## Crystals of four elements: formation energy and volume per atom

This table holds calculated formation energy and volume per atom for 12 crystals of four elements. The method is PBEsol, and the program is Quantum ESPRESSO.

| crystal | structure | formation energy (eV/atom) | volume per atom (Å³) |
|---|---|---|---|
| Ba2ScNbO6 | Pmm2 | -3.185 | 13.90 |
| BaTiAl2O6 | R32 | -2.775 | 10.75 |
| LiTi2AlO6 | Pmm2 | -2.744 | 13.17 |
| MgZnGa4O8 | F-43m | -2.045 | 10.41 |
| TaNbVN3 | P3m1 | -1.281 | 9.78 |
| ZrHfNi2Si4 | Pm | -0.687 | 13.91 |
| BaZrIr6Si4 | P6/mmm | -0.657 | 16.29 |
| MgZnCdTe3 | P3m1 | -0.507 | 31.79 |
| Co2W2BP | Pmn2_1 | -0.490 | 10.94 |
| ZnTl2GeSe4 | I-42m | -0.411 | 25.04 |
| TaAlAgIr | F-43m | -0.271 | 15.63 |
| ZnHg4Te4Se | R3m | -0.171 | 32.18 |

The volume per atom is largest for ZnHg4Te4Se, at 32.18 Å³, and smallest for TaNbVN3, at 9.78 Å³. By and large, the crystals with the higher formation energy are also those with the larger volume per atom. Against this tendency, the formation energy of TaNbVN3 exceeds that of Ba2ScNbO6 (-1.281 eV/atom against -3.185 eV/atom), while its volume per atom is smaller: 9.78 Å³ against 13.90 Å³. Co2W2BP likewise runs against the trend. Its formation energy of -0.490 eV/atom is higher than the -0.687 eV/atom of ZrHfNi2Si4, while its volume per atom of 10.94 Å³ is smaller than the 13.91 Å³ of ZrHfNi2Si4. For the 4 crystals that contain zinc, the mean volume per atom comes to 24.86 Å³. The remaining crystals give 13.05 Å³.